Comparing distance to the site's neighbours and change in volume per atom across point defects in crystals that contain platinum

The table lists the distance to the site's neighbours and change in volume per atom of 8 point defects in crystals that contain platinum. We calculate all values with PET-MAD-S 1.6 in UPET.

| crystal | crystal structure | defect | mean distance to neighbours (Å) | change in volume (%) |
|---|---|---|---|---|
| PtRhO4 | Cmmm | In-doped, cell of 24 atoms | 2.0780 | 2.583 |
| PtSi | Pnma | 6.25% Al | 2.6442 | 0.081 |
| PdPtSiGe | P2_1/m | Ga-doped, cell of 32 atoms | 2.6909 | -0.265 |
| Al3Cu3AgPt5 | P2/m | 20% Au | 2.7681 | 1.684 |
| PtIr6 | R-3m | 16.7% In | 2.8140 | 4.657 |
| PdPtTeS | Pmm2 | 25% Bi | 2.8170 | 5.347 |
| NiPtSi2 | Pmn2_1 | 25% In | 2.8225 | 10.752 |
| Pt2Bi3 | P6_3/mmc | 16.7% Pb | 2.8618 | -0.565 |

Of all the crystals here, NiPtSi2 with 25% In shows the largest change in volume per atom, at 10.752 %, while Pt2Bi3 with 16.7% Pb shows the smallest change in volume per atom, at -0.565 %. Sorting the crystals by distance to the site's neighbours does not bring the change in volume per atom into any clear order. PdPtTeS with 25% Bi and NiPtSi2 with 25% In have nearly the same distance to the site's neighbours (2.8170 Å and 2.8225 Å), but their changes in volume per atom differ clearly (5.347 % and 10.752 %).